### Results for crystals of space group R-3m that contain copper: Debye temperature, elastic constant C33, elastic constant C13 and elastic constant C12

The table below lists the Debye temperature, elastic constant C33, elastic constant C13 and elastic constant C12 of 6 crystals of space group R-3m that contain copper, all of which were calculated with EAM in LAMMPS.

| crystal | elastic Debye temperature (K) | C33 (GPa) | C13 (GPa) | C12 (GPa) |
|---|---|---|---|---|
| CoNiCu2 | 408 | 268.67 | 72.32 | 97.99 |
| Fe5Cu3 | 296 | 233.47 | 73.63 | 95.39 |
| CoCu3 | 362 | 238.87 | 75.72 | 99.88 |
| CoCu2Ag | 273 | 226.14 | 85.77 | 97.50 |
| Co2Cu2Ag | 287 | 237.61 | 86.49 | 100.70 |
| Co2NiCu | 411 | 295.63 | 89.47 | 116.25 |

The Debye temperature ranges from 273 K for CoCu2Ag up to 411 K for Co2NiCu. As the elastic constant C33 becomes higher, the Debye temperature generally becomes higher as well, though a few crystals may depart from this pattern. Against this trend, Co2Cu2Ag combines a higher elastic constant C33 than Fe5Cu3 (237.61 GPa versus 233.47 GPa) with a Debye temperature that is lower (287 K versus 296 K). The Debye temperature of CoCu3 and of Co2Cu2Ag differs clearly (362 K and 287 K) even though their elastic constant C33 is nearly identical (238.87 GPa and 237.61 GPa).